Using GPAW with PBE+D3(BJ), maximum zone-centre phonon frequency without LO shift, minimum optical phonon frequency and band gap were calculated for 6 crystals of three elements. The table gives the results.

| crystal | structure | max. phonon at Γ, no LO shift (cm⁻¹) | min. optical phonon at Γ (cm⁻¹) | band gap (eV) |
|---|---|---|---|---|
| ZrTiCl8 | P2 | 440.90 | 46 | 2.43 |
| Be2AsI | P3m1 | 620.32 | 52 | 1.25 |
| PtSn2S6 | P-3m1 | 357.79 | 29 | 0.62 |
| ZrHf2Se6 | P-3m1 | 260.61 | 21 | 0.15 |
| MoSnSe4 | P-6m2 | 315.11 | 28 | 0.00 |
| BiSbSe3 | R3m | 193.40 | 49 | 0.00 |

Sorting by band gap puts the crystals roughly, but not strictly, in order of rising maximum zone-centre phonon frequency without LO shift. Compare ZrTiCl8 with Be2AsI. The band gap of ZrTiCl8 is 2.43 eV, that of Be2AsI 1.25 eV, and yet the maximum zone-centre phonon frequency without LO shift of ZrTiCl8 (440.90 cm⁻¹) is lower than that of Be2AsI (620.32 cm⁻¹). The 3 crystals that contain selenium have a mean band gap of 0.05 eV. The others average 1.43 eV.